## Calculated Young's modulus and volume per atom of crystals of space group Cm

For 7 crystals of space group Cm, the Young's modulus and volume per atom were calculated with LDA, using VASP. The table collects the results. No calculation enters the mean atomic mass, which is fixed by the formula of each crystal.

```
crystal	Young's modulus (GPa)	volume per atom (Å³)	mean atomic mass (u)
ZnCd2Hg3Te6	42.6	32.3	138.13
ZnCd3TeSe2S	51.1	26.3	90.03
Cs2Sn2Br3Cl3	28.3	34.1	84.93
Zn2HgSeS2	72.7	21.5	79.07
Mg2HgSeS2	45.9	23.9	65.38
GeSnS2	85.1	20.9	63.86
Al3GaSbAs3	97.5	23.8	62.15
```

Crystals with a higher Young's modulus mostly have a smaller volume per atom. ZnCd3TeSe2S and Mg2HgSeS2 go against the tendency. With 51.1 GPa against 45.9 GPa, the Young's modulus of ZnCd3TeSe2S is higher, while its volume per atom, 26.3 Å³, is larger than that of Mg2HgSeS2, 23.9 Å³. The highest Young's modulus belongs to Al3GaSbAs3 (97.5 GPa), the lowest Young's modulus to Cs2Sn2Br3Cl3 (28.3 GPa).